### Crystals of space group Pmmm that contain fluorine compared by lattice parameter a and density

Calculated values of lattice parameter a and density are tabulated for 8 crystals of space group Pmmm that contain fluorine. The method is PET-OMAD-S and the program UPET. The mean atomic mass needs no calculation beyond the formula itself.

```
crystal   a (Å)  mean atomic mass (u)  density (g/cm³)
HfSn3F10   3.71                  51.8              6.4
HfMoO4F2   3.87                  47.1              5.1
ZrWO4F2    3.89                  47.1              5.0
MoSnO4F2   3.81                  39.6              4.3
ZrTeO4F2   3.97                  40.1              4.0
Ti2NClF2   3.03                  30.5              3.8
ZrMoO4F2   3.88                  36.1              3.8
RbKBrF     3.80                  55.9              3.5
```

At 3.97 Å, the lattice parameter a of ZrTeO4F2 is the largest in the table. That of Ti2NClF2, 3.03 Å, is the smallest. No consistent trend connects the lattice parameter a with the density in the table. The lattice parameter a hardly differs between ZrWO4F2 and ZrMoO4F2 (3.89 Å, 3.88 Å), while the density does: 5.0 g/cm³ against 3.8 g/cm³. Calculations of this sort leave open whether all these crystals can be made. Some have so far existed only on paper.